## Results for single layers that contain selenium: minimum direct gap and work function

For 6 single layers that contain selenium, the minimum direct gap and work function were calculated with PBE in VASP. The results are given below.

| crystal | minimum direct gap (eV) | work function (eV) |
|---|---|---|
| HfSnSe2S2 | 0.43 | 6.151 |
| GeSe2 | 0.82 | 5.645 |
| Ta2NiSe5 | 0.20 | 4.956 |
| AlSbTeSe2 | 0.69 | 5.323 |
| ZrHf3Te4Se4 | 0.18 | 4.792 |
| InBiTeSe2 | 0.98 | 5.793 |

Across the table, InBiTeSe2 is at the top end of the minimum direct gap range with 0.98 eV, and ZrHf3Te4Se4 is at the bottom end with 0.18 eV. Ranked by work function, the crystals largely follow the same ranking in minimum direct gap, but the match is not exact. Compare HfSnSe2S2 and GeSe2: the work function is 6.151 eV for HfSnSe2S2 and 5.645 eV for GeSe2, so HfSnSe2S2 has the larger work function. Its minimum direct gap is nevertheless smaller, at 0.43 eV against 0.82 eV.